For 8 point defects in crystals that contain oxygen, the maximum atomic spin moment and maximum gap near the Fermi level were calculated with PBEsol0 using the unnamed plane-wave code, and the results are given below. Structures used here come from an earlier relaxation with r2SCAN.

```
crystal    crystal structure                               defect  max. spin moment of an atom (μB)  max. gap near the Fermi level (eV)
Cu2GeO4             I4_1/amd            S-doped, cell of 28 atoms                               0.8                                 3.0
CrFeO3                   R-3  Fe-on-Cr antisite, cell of 40 atoms                               3.9                                 3.3
SiGeO4                    C2     F interstitial, cell of 37 atoms                               0.5                                 3.7
Al3GaO6                   Cm           Cd-doped, cell of 40 atoms                               0.5                                 4.2
KNa2AsO4               I-42m           Si-doped, cell of 32 atoms                               0.2                                 4.5
ZrGeO4                P4/nbm           In-doped, cell of 24 atoms                               0.1                                 4.8
LuScSi2O7                 C2            F-doped, cell of 33 atoms                               0.4                                 5.8
Li2O            antifluorite            H-doped, cell of 48 atoms                               0.0                                 6.3
```

Crystals with a larger maximum atomic spin moment mostly have a smaller maximum gap near the Fermi level. The Fe-on-Cr antisite in CrFeO3 departs from this pattern relative to S-doped Cu2GeO4. Its maximum atomic spin moment is larger, 3.9 μB against 0.8 μB, while its maximum gap near the Fermi level is larger, 3.3 eV against 3.0 eV. The largest maximum gap near the Fermi level in the table belongs to H-doped Li2O, at 6.3 eV, and the smallest to S-doped Cu2GeO4, at 3.0 eV.